For 9 titanium-doped crystals I ran r2SCAN calculations in the unnamed code. The table gives the resulting distance to the site's neighbours and density of states near the Fermi level.

| crystal | crystal structure | defect | mean distance to neighbours (Å) | DOS within 0.4 eV of the Fermi level (states/eV per atom) |
|---|---|---|---|---|
| V7Co | Im-3m | Ti-doped, cell of 32 atoms | 2.59 | 1.277 |
| HfOs2 | P6_3/mmc | Ti-doped, cell of 36 atoms | 3.05 | 0.838 |
| MnNi3 | Cu3Au type | Ti-doped, cell of 32 atoms | 2.52 | 0.607 |
| VIr3 | Cu3Au type | Ti-doped, cell of 32 atoms | 2.72 | 0.547 |
| W2C | P-31m | Ti-doped, cell of 27 atoms | 2.11 | 0.496 |
| TaWMo | I4mm | Ti-doped, cell of 27 atoms | 2.96 | 0.437 |
| ScZrGa2Ge2 | Amm2 | Ti-doped, cell of 36 atoms | 2.93 | 0.400 |
| Au5Sn | R32 | Ti-doped, cell of 24 atoms | 2.91 | 0.390 |
| ZrAl3 | I4/mmm | Ti-doped, cell of 32 atoms | 2.86 | 0.263 |

The density of states near the Fermi level and the distance to the site's neighbours show no clear connection here. The distance to the site's neighbours ranges from 2.11 Å for Ti-doped W2C to 3.05 Å for Ti-doped HfOs2.